## Comparing crystals that contain phosphorus by band gap and mean nearest-neighbour distance

Here the calculated band gap and mean nearest-neighbour distance are shown for 6 crystals that contain phosphorus. The values come from WC calculations carried out in GPAW. Unlike the other columns, the mean atomic mass needs no calculation, since it is fixed by the formula alone.

| crystal | structure | band gap (eV) | mean nearest-neighbour distance (Å) | mean atomic mass (u) |
|---|---|---|---|---|
| AlBP2 | P3m1 | 0.3 | 2.08 | 24.93 |
| GaBP2 | P3m1 | 0.2 | 2.08 | 35.62 |
| Al3As2P | Cm | 1.3 | 2.41 | 43.63 |
| InBP2 | P3m1 | 0.0 | 2.12 | 46.89 |
| AlGa2SbP2 | P3m1 | 0.0 | 2.42 | 58.36 |
| AlGaSbP | P3m1 | 0.0 | 2.45 | 62.36 |

- The band gap decreases at each step of the series AlBP2 0.3 eV, GaBP2 0.2 eV, InBP2 0.0 eV. In this series, one element moves down a group while the rest stay the same.
- As a general tendency, the band gap and the mean atomic mass move in opposite directions: crystals whose band gap is larger usually have a lower mean atomic mass.
- This does not hold for Al3As2P and AlBP2. Although Al3As2P has the larger band gap of the two (1.3 eV against 0.3 eV), its mean atomic mass is higher, at 43.63 u against 24.93 u.
- If only the 3 crystals that contain gallium are considered, the mean band gap is 0.1 eV. The remaining crystals give a mean of 0.5 eV.